A table of elastic constant C44 and bulk modulus for crystals that contain potassium

Using GPAW at the PBE level, the elastic constant C44 and bulk modulus were worked out for 12 crystals that contain potassium, as the table shows. The calculations left open whether all of these crystals could be made. A few existed only as predictions on paper.

```
crystal                   C44 (GPa)  bulk modulus (GPa)
K2NbSbO6 (Fm-3m)              97.83              161.37
KCdF3 (cubic perovskite)      13.93               55.49
KYS2 (R-3m)                   24.73               42.77
KSbS2 (R-3m)                  24.59               40.01
K2Si2Pb2O7 (P-3)              13.22               39.80
K2Sn2SbP (P3m1)               13.54               23.96
K2Sn2SbAs (P3m1)              12.63               22.14
K2O (P-3)                      9.30               22.00
K4SnS4 (P-43m)                 6.92               16.58
K2InTl (F-43m)                 6.61               14.32
RbKAu2 (Heusler)               7.12               13.17
K6BiAs (P4/mmm)               11.92               12.52
```

The elastic constant C44 and the bulk modulus tended to go up together in this table. A counterexample came from K6BiAs and K4SnS4: with 11.92 GPa the elastic constant C44 of K6BiAs was higher than the 6.92 GPa of K4SnS4, but its bulk modulus of 12.52 GPa was lower than 16.58 GPa. The 3 crystals that contain oxygen had a mean bulk modulus of 74.39 GPa, the rest one of 26.77 GPa.